Using GPAW with PBE, the distance to the site's neighbours and change in volume per atom were calculated for 10 point defects in crystals that contain tin. The table shows the results.

| crystal | crystal structure | defect | mean distance to neighbours (Å) | change in volume (%) |
|---|---|---|---|---|
| Si6Ge5Sn | Cm | Bi-doped, cell of 24 atoms | 2.73 | 3.4 |
| SnO2 | rutile | 6.25% F | 2.26 | 2.9 |
| Si2Ge5Sn | Cm | 10% In | 2.65 | 2.8 |
| Si4Ge3Sn | Pm | 8.33% Bi | 2.72 | 2.3 |
| CuAu2Sn3 | P-31m | 25% Ga | 2.86 | 1.2 |
| AuPtSn4 | R-3m | Bi-doped, cell of 24 atoms | 3.19 | 1.0 |
| Si5Ge3SnC3 | P3m1 | As-doped, cell of 36 atoms | 2.37 | −0.4 |
| YSn3 | Cu3Au type | 25% Hf | 3.26 | −1.8 |
| Ge2Sn | P3m1 | P-doped, cell of 24 atoms | 2.48 | −1.8 |
| Si5Sn3 | P3m1 | B-doped, cell of 32 atoms | 2.25 | −2.8 |

In this table, no clear link between the distance to the site's neighbours and the change in volume per atom can be seen. The distance to the site's neighbours of SnO2 with 6.25% F (2.26 Å) is close to that of B-doped Si5Sn3 (2.25 Å). Their change in volume per atom, however, differs clearly: 2.9 % for SnO2 with 6.25% F, −2.8 % for B-doped Si5Sn3.